# Sheets that contain selenium: ionisation energy, minimum direct gap and electron affinity

All values in the table are calculated results: the ionisation energy, minimum direct gap and electron affinity of 7 sheets that contain selenium, obtained with r2SCAN+rVV10 in VASP. The structures we used were relaxed beforehand with a different method, rVV10.

```
crystal              form  ionisation energy (eV)  minimum direct gap (eV)  electron affinity (eV)
GeSnSb4Se8       2 layers                    5.34                     0.39                   4.944
PbAs2Te2Se2      2 layers                    5.12                     0.61                   4.527
HfIn2Se3     single layer                    4.38                     0.79                   3.692
GeSe             4 layers                    4.93                     1.22                   3.727
GaAsP2Se6    single layer                    5.37                     1.32                   4.300
PtGeSe2S2    single layer                    6.27                     1.55                   4.938
WSe2         single layer                    5.33                     1.61                   3.721
```

The largest electron affinity we found belongs to GeSnSb4Se8, at 4.944 eV. The smallest belongs to HfIn2Se3, at 3.692 eV. When we compare the electron affinity with the ionisation energy, we see that a larger electron affinity usually comes with a higher ionisation energy. GeSnSb4Se8 and GaAsP2Se6 depart from this pattern. The electron affinity is larger for GeSnSb4Se8 (4.944 eV) than for GaAsP2Se6 (4.300 eV), yet the ionisation energy of GeSnSb4Se8, at 5.34 eV, is lower than the 5.37 eV found for GaAsP2Se6.